# Calculated minimum optical phonon frequency, Fermi velocity and elastic constant C12 of crystals that contain magnesium

Here are 8 crystals that contain magnesium with their minimum optical phonon frequency, Fermi velocity and elastic constant C12, all calculated with PBE in SIESTA.

| crystal | structure | min. optical phonon at Γ (cm⁻¹) | mean Fermi velocity (×10⁵ m/s) | C12 (GPa) |
|---|---|---|---|---|
| LiMgPtSn | F-43m | 115 | 9.6 | 76 |
| LiMgAuSn | F-43m | 107 | 8.6 | 65 |
| LiMgPdSn | F-43m | 122 | 9.7 | 63 |
| MgAuSn | half-Heusler | 132 | 9.9 | 53 |
| MgCuSn | half-Heusler | 171 | 9.9 | 44 |
| Li3Mg | Fm-3m | 244 | 7.4 | 19 |
| Li2MgBi | P4/mmm | 128 | 8.4 | 16 |
| Li2MgSb | P4/mmm | 144 | 8.3 | 15 |

The elastic constant C12 and the minimum optical phonon frequency mostly run against each other. A higher elastic constant C12 usually comes with a lower minimum optical phonon frequency. Compare MgCuSn with Li2MgBi. The elastic constant C12 is 44 GPa for MgCuSn and 16 GPa for Li2MgBi. The minimum optical phonon frequency is 171 cm⁻¹ and 128 cm⁻¹. So MgCuSn has the higher elastic constant C12 and yet the higher minimum optical phonon frequency. Of the crystals in the table, 5 contain tin. Their mean minimum optical phonon frequency is 129 cm⁻¹, against 172 cm⁻¹ for the others.